Outward shift of the neighbours and maximum shift of a host atom in a set of point defects in crystals that contain indium

The table below lists the outward shift of the neighbours and maximum shift of a host atom of 16 point defects in crystals that contain indium, and every value in it was calculated with PBEsol in VASP.

| crystal | crystal structure | defect | mean outward shift of neighbours (Å) | max. shift of a host atom (Å) |
|---|---|---|---|---|
| GaIn2Cu3Se6 | P-4m2 | In-on-Cu antisite (site 2 of 2), cell of 24 atoms | 0.3 | 0.342 |
| Al3Ga2InP6 | Cm | Ga vacancy (site 1 of 2), cell of 23 atoms | 0.3 | 0.893 |
| AlInAsP | P3m1 | In-on-P antisite (next to 4 In), cell of 36 atoms | 0.2 | 0.289 |
| AlIn3SbAs3 | R3m | Sb-on-As antisite (site 3 of 3), cell of 32 atoms | 0.1 | 0.123 |
| Ga3In2As3P2 | Cm | As-on-Ga antisite (next to 2 As and 2 P), cell of 30 atoms | 0.1 | 0.141 |
| GaInAs2 | R3m | As-on-Ga antisite, cell of 28 atoms | 0.1 | 0.162 |
| GaIn3SbP3 | Pm | Sb-on-In antisite (next to 3 P and 1 Sb), cell of 32 atoms | 0.1 | 0.363 |
| Al2GaInP4 | R3m | Ga-on-P antisite (next to 3 Al and 1 Ga), cell of 32 atoms | 0.1 | 0.116 |
| YIn2N3 | P-3m1 | N vacancy (next to 6 In), cell of 23 atoms | 0.0 | 0.010 |
| AlGaInN3 | P3m1 | Al-on-Ga antisite, cell of 24 atoms | 0.0 | 0.034 |
| AlGa2InSe6 | R3 | Ga vacancy (site 2 of 2), cell of 29 atoms | -0.1 | 0.152 |
| GaInO3 | R32 | Ga-on-In antisite, cell of 40 atoms | -0.1 | 0.173 |
| Al3In3Sb4As2 | P3m1 | Al-on-In antisite (site 1 of 3), cell of 48 atoms | -0.1 | 0.148 |
| AlInO3 | R3c | Al-on-In antisite, cell of 40 atoms | -0.2 | 0.227 |
| In7As2P5 | C2 | P vacancy (site 3 of 3), cell of 27 atoms | -0.3 | 0.437 |
| Al2In4Sb3As3 | P3m1 | Al vacancy (next to 1 As and 3 Sb), cell of 35 atoms | -0.3 | 0.476 |

If we compare the outward shift of the neighbours with the maximum shift of a host atom, no clear pattern appears in these data.